**Formation energy, Poisson's ratio, minimum direct gap and Young's modulus of crystals of space group R-3m**

The table lists the calculated formation energy, Poisson's ratio, minimum direct gap and Young's modulus of 11 crystals of space group R-3m, obtained with WC in SIESTA.

| crystal | formation energy (eV/atom) | Poisson's ratio | minimum direct gap (eV) | Young's modulus (GPa) |
|---|---|---|---|---|
| Na4HgSb2 | -0.3634 | 0.3005 | 0.911 | 22.9 |
| Na4HgAs2 | -0.4237 | 0.2866 | 0.714 | 29.0 |
| MgSnN2 | -0.5611 | 0.1933 | 1.751 | 291.2 |
| Pb2SeS | -0.6249 | 0.2731 | 0.340 | 82.7 |
| NaSbSe2 | -0.6905 | 0.2532 | 0.952 | 57.3 |
| LiSbSe2 | -0.6996 | 0.2372 | 0.549 | 72.9 |
| In2BrCl | -0.8377 | 0.3843 | 0.988 | 16.4 |
| Tl2BrCl | -1.0373 | 0.3490 | 2.041 | 21.9 |
| MgZrN2 | -1.7266 | 0.2077 | 2.042 | 321.5 |
| Sr2AsBr | -1.7956 | 0.2514 | 1.422 | 48.5 |
| LuTeF | -2.4865 | 0.3422 | 0.698 | 62.2 |

The highest Poisson's ratio, 0.3843, belongs to In2BrCl, the lowest, 0.1933, to MgSnN2. Crystals with a higher Poisson's ratio generally have a lower Young's modulus. Pb2SeS departs from this: its Poisson's ratio is higher than that of Sr2AsBr (0.2731 against 0.2514), yet its Young's modulus is higher (82.7 GPa against 48.5 GPa). Crystals that contain bromine, 3 in number, average a Poisson's ratio of 0.3282, the others 0.2617.